### C-axis phonon-limited resistivity at 300 K and mean nearest-neighbour distance across crystals that contain iridium

What follows are the calculated c-axis phonon-limited resistivity at 300 K and mean nearest-neighbour distance of 6 crystals that contain iridium. The method was r2SCAN, and the program was the unnamed code.

```json
[
  {"crystal": "TiAl5Ir", "structure": "P4/mmm", "c-axis phonon-limited resistivity at 300 K (μΩ cm)": 21.36, "mean nearest-neighbour distance (Å)": 2.5842},
  {"crystal": "Ir3Ge", "structure": "I4/mcm", "c-axis phonon-limited resistivity at 300 K (μΩ cm)": 72.47, "mean nearest-neighbour distance (Å)": 2.5190},
  {"crystal": "Ta2Al3Ir", "structure": "P6_3/mmc", "c-axis phonon-limited resistivity at 300 K (μΩ cm)": 29.11, "mean nearest-neighbour distance (Å)": 2.6294},
  {"crystal": "Al3NiAgIr", "structure": "P4mm", "c-axis phonon-limited resistivity at 300 K (μΩ cm)": 9.84, "mean nearest-neighbour distance (Å)": 2.5629},
  {"crystal": "CuIr", "structure": "WC type", "c-axis phonon-limited resistivity at 300 K (μΩ cm)": 37.60, "mean nearest-neighbour distance (Å)": 2.6388},
  {"crystal": "IrRuO4", "structure": "P-42_1m", "c-axis phonon-limited resistivity at 300 K (μΩ cm)": 25.52, "mean nearest-neighbour distance (Å)": 1.9470}
]
```

The mean nearest-neighbour distance and the c-axis phonon-limited resistivity at 300 K do not follow each other in any obvious way. The mean nearest-neighbour distance is largest for CuIr (2.6388 Å) and smallest for IrRuO4 (1.9470 Å).